Calculated maximum gap near the Fermi level and maximum atomic spin moment for 7 point defects in crystals that contain nitrogen are given in the table. The calculations used PBE0@PBE as implemented in GPAW 26.7.0. The crystal structures had been relaxed with PBE before these calculations.

| crystal | crystal structure | defect | max. gap near the Fermi level (eV) | max. spin moment of an atom (μB) |
|---|---|---|---|---|
| AlBN2 | P-4m2 | N vacancy, cell of 31 atoms | 2.07 | 0.06 |
| Zr3Hf3N4O6 | Cm | 12.5% C | 2.51 | 0.17 |
| Al3Ga2InN6 | Cm | Ga vacancy (site 1 of 2), cell of 35 atoms | 1.13 | 0.23 |
| YGa9In2N12 | P1 | Ga vacancy (site 4 of 9), cell of 23 atoms | 1.38 | 0.26 |
| LiYNCl | R3m | H interstitial, cell of 29 atoms | 3.83 | 0.11 |
| GaAlN2 | P3m1 | Ga vacancy, cell of 35 atoms | 1.83 | 0.23 |
| Ge3N4 | P31c | N interstitial, cell of 29 atoms | 2.85 | 0.18 |

As a rule, though not without exceptions, a larger maximum atomic spin moment goes together with a smaller maximum gap near the Fermi level in this table. An exception is the N interstitial in Ge3N4: its maximum atomic spin moment (0.18 μB) is larger than that of the N vacancy in AlBN2 (0.06 μB), yet its maximum gap near the Fermi level (2.85 eV) is larger than that of the N vacancy in AlBN2 (2.07 eV). Of the crystals listed, the H interstitial in LiYNCl has the largest maximum gap near the Fermi level, at 3.83 eV, while the Ga vacancy in Al3Ga2InN6 has the smallest, at 1.13 eV. Of the crystals listed, 3 contain gallium. Their mean maximum gap near the Fermi level is 1.45 eV, while the others have a mean of 2.81 eV.